Crystals that contain arsenic: Debye temperature and elastic constant C44

This screening covers 10 crystals that contain arsenic. For each crystal, the Debye temperature and elastic constant C44 were computed at the PET-OMat-S level using UPET 0.3.1.

| crystal | structure | elastic Debye temperature (K) | C44 (GPa) |
|---|---|---|---|
| TiAs | NiAs type | 389 | 106.1 |
| ScPd7As2 | I4/mmm | 280 | 54.3 |
| Al3Ga3As2PN3 | P31m | 426 | 40.8 |
| Ga3As2N | P3m1 | 320 | 35.4 |
| GaIn2AsN2 | P3m1 | 301 | 31.6 |
| LiMnAsO4 | I-4 | 312 | 26.4 |
| GaInBiAs | R3m | 201 | 19.7 |
| CdSnAsP | R3m | 184 | 17.2 |
| NiAgAsCl | R3m | 185 | 10.0 |
| Na3As | P6_3/mmc | 258 | 8.8 |

Of all crystals listed, Al3Ga3As2PN3 has the highest Debye temperature (426 K). CdSnAsP has the lowest Debye temperature (184 K). There is a tendency for elastic constant C44 and Debye temperature to move in the same direction. Crystals with a higher elastic constant C44 mostly show a higher Debye temperature. The trend does not hold for ScPd7As2 and Ga3As2N. ScPd7As2 has a higher elastic constant C44 than Ga3As2N (54.3 GPa and 35.4 GPa). Its Debye temperature of 280 K is still lower than the 320 K of Ga3As2N. Another exception is found for CdSnAsP and Na3As. The elastic constant C44 of CdSnAsP is higher, at 17.2 GPa compared with 8.8 GPa for Na3As. Yet the Debye temperature of CdSnAsP is lower, at 184 K compared with 258 K. Of the crystals listed, 3 contain nitrogen. These have a mean Debye temperature of 349 K, compared with 258 K for the remainder.